## Computed density and band gap of selected crystals that contain fluorine

We calculated the density and band gap of 15 crystals that contain fluorine with PBE+D3(BJ), using the unnamed code. The table shows the results.

| crystal | structure | density (g/cm³) | band gap (eV) |
|---|---|---|---|
| HgF2 | CdI2 type | 8.31 | 1.04 |
| BaMgAsF | P4/nmm | 4.67 | 1.58 |
| BeF | R-3m | 2.61 | 0.00 |
| ZrF2 | P3m1 | 4.46 | 0.33 |
| OF3 | Im-3m | 2.59 | 0.00 |
| Na2AgAsF6 | I4mm | 3.31 | 2.37 |
| Na2F | CdI2 type | 1.90 | 0.00 |
| BaMgPF | P4/nmm | 4.06 | 1.79 |
| MnF2 | CdI2 type | 3.76 | 1.70 |
| CaF2 | CdI2 type | 2.70 | 6.59 |
| LiF | rock salt | 2.69 | 9.25 |
| Na2AgAsF6 | Fm-3m | 3.37 | 1.89 |
| NaF | rock salt | 2.81 | 6.33 |
| PF2 | P6/mmm | 3.38 | 0.00 |
| CaF4 | I4/mmm | 2.63 | 0.00 |

No clear connection between the band gap and the density can be seen in this table.